Results for crystals of space group R-3m: minimum direct gap and density

The table below covers 10 crystals of space group R-3m. Its columns give the minimum direct gap and density. None of these values was measured. They come from AM05 calculations in VASP. No calculation is behind the mean atomic mass. You can read it off the formula.

| crystal | minimum direct gap (eV) | density (g/cm³) | mean atomic mass (u) |
|---|---|---|---|
| SiC4 | 2.704 | 3.4 | 15.23 |
| Y2Al3N5 | 1.479 | 5.1 | 32.88 |
| Y2Ga3N5 | 1.692 | 6.7 | 45.70 |
| ScInN2 | 1.446 | 6.6 | 46.95 |
| Y3GaN4 | 1.289 | 6.2 | 49.06 |
| KLaO2 | 3.852 | 4.7 | 52.50 |
| Y3InN4 | 1.390 | 6.6 | 54.70 |
| Y2In3N5 | 1.350 | 7.4 | 59.23 |
| GaIn4N5 | 0.357 | 8.4 | 59.90 |
| SiGe4 | 0.273 | 4.7 | 63.72 |

- The minimum direct gap spans a range from 0.273 eV for SiGe4 to 3.852 eV for KLaO2.
- The mean atomic mass and the minimum direct gap mostly move in opposite directions here. Where the mean atomic mass is higher, the minimum direct gap is usually smaller.
- The tendency does not always hold. For KLaO2 the mean atomic mass is 52.50 u, for Y2Al3N5 it is 32.88 u. The minimum direct gap of KLaO2 is 3.852 eV, which is larger than the 1.479 eV of Y2Al3N5.
- The 7 crystals that contain nitrogen have a mean minimum direct gap of 1.286 eV. For the others the mean is 2.276 eV.
- Going down a group gives the series Y2Al3N5 1.479 eV, Y2Ga3N5 1.692 eV, Y2In3N5 1.350 eV. The minimum direct gap changes direction along the way.